I calculated the formation energy and volume per atom of 17 crystals of space group P-6m2 with optB86b-vdW. The program used was VASP. The results are collected in the table.

| crystal | formation energy (eV/atom) | volume per atom (Å³) |
|---|---|---|
| GaInTe2 | -0.2880 | 33.28 |
| GaInSe2 | -0.5051 | 27.33 |
| NbWTe4 | -0.2346 | 26.01 |
| ReMoSe2S2 | -0.5712 | 18.69 |
| In2Ni3Pd | -0.0779 | 16.21 |
| ZnSnN2 | 0.6449 | 15.04 |
| Ca2ZnO3 | -2.5118 | 14.88 |
| ZnGeN2 | 0.5996 | 13.24 |
| Cr6GeSn | 0.1855 | 13.09 |
| Zr5C2N3 | -1.0713 | 12.75 |
| TiWPC | -0.6834 | 12.45 |
| ZnSiN2 | 0.2752 | 11.69 |
| AlBN2 | -0.5662 | 11.11 |
| ScBN2 | -0.0562 | 10.94 |
| Ta2W3C5 | -0.2566 | 10.86 |
| W3Mo2C5 | -0.2328 | 10.43 |
| V2W3C5 | -0.2124 | 10.00 |

The table spans values of the volume per atom from 10.00 Å³ to 33.28 Å³. The top value is found for GaInTe2. The bottom value is found for V2W3C5. I could not find a clear trend between the volume per atom and the formation energy in this table.